This entry records the ionisation energy and band gap of 9 films that contain fluorine. The values came from PBE calculations run in GPAW. The calculations started from structures already relaxed with PBEsol.

```
crystal        crystal structure    film  ionisation energy (eV)  band gap (eV)
Li4NF(001)                I4_1/a   4.9 Å                     2.5            0.8
ZrNF(110)           half-Heusler   5.5 Å                     4.9            2.5
NaTlF2(11-20)               R-3m   7.0 Å                     5.3            3.1
K2MgH2F2(001)             I4/mmm  13.3 Å                     4.3            3.5
RbSO2F(001)               P2_1/m  13.6 Å                     6.0            4.1
PbF2(010)                   Pnma   5.8 Å                     5.8            4.3
RbLiF2(001)                 C2/c   3.9 Å                     6.0            5.0
SrF2(110)               fluorite  10.2 Å                     6.4            5.5
K2SiF6(110)                Fm-3m  11.5 Å                     8.1            6.6
```

The table showed a tendency for the band gap to be larger in crystals whose ionisation energy was higher. One case ran the other way: ZrNF(110), with the higher ionisation energy (4.9 eV against 4.3 eV for K2MgH2F2(001)), had a band gap of 2.5 eV, smaller than the 3.5 eV of K2MgH2F2(001).